Each row holds one of 6 sheets that contain sulfur. The columns give the electron affinity, effective hole mass, ionisation energy and minimum direct gap, calculated with LDA in SIESTA. These calculations start from structures relaxed with r2SCAN+D3(BJ).

```
crystal            form  electron affinity (eV)  hole mass (mₑ)  ionisation energy (eV)  minimum direct gap (eV)
Pt2Sn3S10  single layer                   4.982            0.55                     6.6                      1.6
PtSn2S6    single layer                   5.139            0.50                     6.5                      1.9
ZrS2       single layer                   5.446            0.24                     6.5                      1.5
HfSeS          3 layers                   5.406            0.18                     5.9                      0.6
Sb4Se3S3       2 layers                   4.628            0.90                     5.5                      1.0
WMoSe2S2       5 layers                   4.372            0.83                     5.3                      1.4
```

The largest value of the ionisation energy is 6.6 eV, for Pt2Sn3S10. The smallest is 5.3 eV, for WMoSe2S2. In most cases, the crystal with the higher ionisation energy also has the larger minimum direct gap. Some pairs break this pattern. HfSeS and WMoSe2S2 go against this tendency. HfSeS has the higher ionisation energy of the two (5.9 eV against 5.3 eV). Yet its minimum direct gap is smaller (0.6 eV against 1.4 eV). A mean ionisation energy of 5.6 eV holds for the 3 crystals that contain selenium. The remaining crystals give a mean of 6.5 eV.